# Table of crystals that contain copper: density of states near the Fermi level, maximum zone-centre phonon frequency without LO shift and net spin moment per atom

This table covers 9 crystals that contain copper. For each, the density of states near the Fermi level, maximum zone-centre phonon frequency without LO shift and net spin moment per atom were computed with PBEsol. The unnamed code was used.

| crystal | structure | DOS within 0.2 eV of the Fermi level (states/eV per atom) | max. phonon at Γ, no LO shift (cm⁻¹) | net moment per atom (μB) |
|---|---|---|---|---|
| Cu2PtRh | P4/mmm | 1.34 | 243 | 0.3 |
| Cu2PtRh | I-4m2 | 1.29 | 236 | 0.1 |
| Cu2AgRu | I-4m2 | 1.04 | 241 | 0.2 |
| VCu3 | P6_3/mmc | 0.88 | 276 | 0.4 |
| CuAg2Rh | P4/mmm | 0.84 | 217 | 0.1 |
| CoCu2Ag | P-6m2 | 0.69 | 266 | 0.4 |
| CoCu3 | R-3m | 0.66 | 278 | 0.4 |
| AlCoCu2 | P4mm | 0.51 | 339 | 0.1 |
| Ba2CoCu2Se2O2 | I4/mmm | 0.44 | 445 | 0.2 |

Crystals with a higher maximum zone-centre phonon frequency without LO shift mostly have a lower density of states near the Fermi level. This is a tendency, not a strict rule. One exception is Cu2PtRh (P4/mmm) compared with CuAg2Rh: Cu2PtRh (P4/mmm) has the higher maximum zone-centre phonon frequency without LO shift of the two (243 cm⁻¹ against 217 cm⁻¹), yet its density of states near the Fermi level is higher (1.34 states/eV per atom against 0.84 states/eV per atom). Averaged over the 4 crystals that contain cobalt, the maximum zone-centre phonon frequency without LO shift is 332 cm⁻¹. Averaged over the others, it is 243 cm⁻¹.